## Values of longitudinal speed of sound, minimum optical phonon frequency, shear modulus and bulk modulus for crystals that contain oxygen

For each of 14 crystals that contain oxygen, the table gives the longitudinal speed of sound, minimum optical phonon frequency, shear modulus and bulk modulus as calculated with CHGNet 0.3.0 in the chgnet package.

```
crystal             longitudinal speed of sound (km/s)  min. optical phonon at Γ (cm⁻¹)  shear modulus (GPa)  bulk modulus (GPa)
La2TiBiO6 (R3)                                   3.870                               84                15.39               77.68
ZrHfNbMoO8 (P2)                                  5.378                               59                23.38              134.12
ZnCdW2O8 (P2)                                    4.394                               66                25.96              110.00
Hf2AgSbO6 (R3)                                   4.145                               59                29.32               88.70
ZnO (wurtzite)                                   5.505                               91                32.71              121.50
La2CoO4 (I4/mmm)                                 4.873                               83                35.25              107.40
CdCuO2 (P4/mmm)                                  5.020                             −246                35.88              136.94
Sr3TeO6 (R-3)                                    5.281                               75                37.35               95.43
TiWO5 (Pmn2_1)                                   6.100                               19                42.90              145.91
InNi2AsO6 (R3)                                   5.639                              107                49.22              132.60
SrCaAl2O6 (P4/mmm)                               6.872                              107                49.91              133.18
Ti2NbVO8 (Immm)                                  7.636                              −51                59.41              187.03
Li2TaNbO6 (R-3)                                  6.307                              −47                77.02              126.07
MoTe2O9 (P4/mmm)                                 7.873                             −142                97.45              169.37
```

The table shows a broad positive relation between longitudinal speed of sound and shear modulus: a higher longitudinal speed of sound usually accompanies a higher shear modulus. The trend does not hold for ZrHfNbMoO8 relative to La2CoO4: longitudinal speed of sound 5.378 km/s against 4.873 km/s, shear modulus 23.38 GPa against 35.25 GPa. The crystal with the higher longitudinal speed of sound thus has the lower shear modulus. A further exception is ZnO. Its longitudinal speed of sound of 5.505 km/s is higher than the 5.020 km/s of CdCuO2, yet its shear modulus of 32.71 GPa is lower than the 35.88 GPa of CdCuO2. Of the crystals listed, MoTe2O9 has the highest longitudinal speed of sound (7.873 km/s) and La2TiBiO6 the lowest (3.870 km/s). A negative value in the phonon table stands for an imaginary frequency. The presence of an imaginary frequency means the structure is not stable as given. These results do not establish that every crystal listed can be made. Some of the crystals exist only on paper.